Results for crystals of space group P-6m2: minimum direct gaps

We calculated the minimum direct gaps of 8 crystals of space group P-6m2 with PBE, using CP2K 2026.2, and collect the values below. Before these calculations, all structures were relaxed with a different method, PBE+D3(BJ). The mean atomic mass column is computed from the chemical formula alone.

\begin{tabular}{lrr}
\hline
crystal & minimum direct gap (eV) & mean atomic mass (u) \\
\hline
WMo3S8 & 1.599 & 60.7 \\
WMoS4 & 1.557 & 68.0 \\
W3MoS8 & 1.518 & 75.3 \\
WMoSe4 & 1.321 & 99.3 \\
W3MoSe8 & 1.288 & 106.6 \\
W2Se3S & 0.993 & 106.1 \\
WMoTe4 & 0.977 & 131.7 \\
Mo2Se3S & 0.876 & 76.8 \\
\hline
\end{tabular}

The table shows a tendency for the minimum direct gap to drop as the mean atomic mass rises. Compare W3MoSe8 and Mo2Se3S: the mean atomic mass is 106.6 u for W3MoSe8 and 76.8 u for Mo2Se3S, while the minimum direct gap is 1.288 eV and 0.876 eV. Against the tendency, the minimum direct gap of W3MoSe8 is larger.

Averaged over the 4 crystals that contain selenium, the minimum direct gap is 1.119 eV. The remaining crystals average 1.413 eV. No crystal in the table exceeds the minimum direct gap of WMo3S8, and none falls below that of Mo2Se3S. Going down the group in the series WMoS4 1.557 eV, WMoSe4 1.321 eV, WMoTe4 0.977 eV, the minimum direct gap decreases at every step.